### Calculated Fermi velocity and density of states near the Fermi level for crystals that contain zirconium

Here are 8 crystals that contain zirconium with their Fermi velocity and density of states near the Fermi level, calculated with PBEsol+SOC using FLEUR MaX-R8.1. All structures had been relaxed beforehand with PBE. Unlike the other columns, the mean atomic mass is simply worked out from the formula.

```
crystal   structure  mean Fermi velocity (×10⁵ m/s)  DOS within 0.2 eV of the Fermi level (states/eV per atom)  mean atomic mass (u)
ZrTiN2       P4/mmm                             7.3                                                      0.420                 41.78
ZrTaC2         Pmmm                             6.2                                                      0.425                 74.05
ZrTaGe2        Pmmm                             5.6                                                      0.518                104.36
ZrTaSi2        Pmmm                             5.5                                                      0.536                 82.09
Zr3Al    Cu3Au type                             3.2                                                      0.754                 75.16
Zr3Cd    Cu3Au type                             2.7                                                      0.969                 96.52
MgZr3    Cu3Au type                             2.2                                                      1.103                 74.49
Zr3Hf    Cu3Au type                             4.3                                                      1.497                113.04
```

The highest density of states near the Fermi level belongs to Zr3Hf (1.497 states/eV per atom), while ZrTiN2 has the lowest (0.420 states/eV per atom). Where the Fermi velocity is higher, the density of states near the Fermi level tends to be lower. Against this, Zr3Hf has a higher Fermi velocity than Zr3Cd (4.3 ×10⁵ m/s against 2.7 ×10⁵ m/s), while its density of states near the Fermi level is higher: 1.497 states/eV per atom against 0.969 states/eV per atom. Averaged over the 3 crystals that contain tantalum, the density of states near the Fermi level comes to 0.493 states/eV per atom. For the rest it is 0.949 states/eV per atom.